## Crystals of space group P2_1/c: effective hole masses

We consider 9 crystals of space group P2_1/c. Their effective hole masses, given in the table, are results of PBEsol calculations carried out in CP2K. The geometries were not optimized anew: they had been relaxed beforehand with r2SCAN. It should be kept in mind that the mean atomic mass follows from the formula alone and is not a computed result.

| crystal | hole mass (mₑ) | mean atomic mass (u) |
|---|---|---|
| LuScAl2Se6 | 0.3 | 74.8 |
| HfGeO4 | 1.8 | 52.5 |
| LuScAl2S6 | 0.6 | 46.6 |
| GeSnO4 | 1.5 | 42.6 |
| ZrGeO4 | 1.9 | 38.0 |
| LuScAl2O6 | 1.2 | 37.0 |
| TiGeO4 | 1.7 | 30.7 |
| MgSc2GeO6 | 1.2 | 28.3 |
| SiGeO4 | 1.3 | 27.5 |

No consistent connection between the mean atomic mass and the effective hole mass can be discerned in these data. Among these crystals, ZrGeO4 has the largest effective hole mass and LuScAl2Se6 the smallest. Whether each of these crystals can be made is not settled by calculations of this kind. Some of them exist only on paper.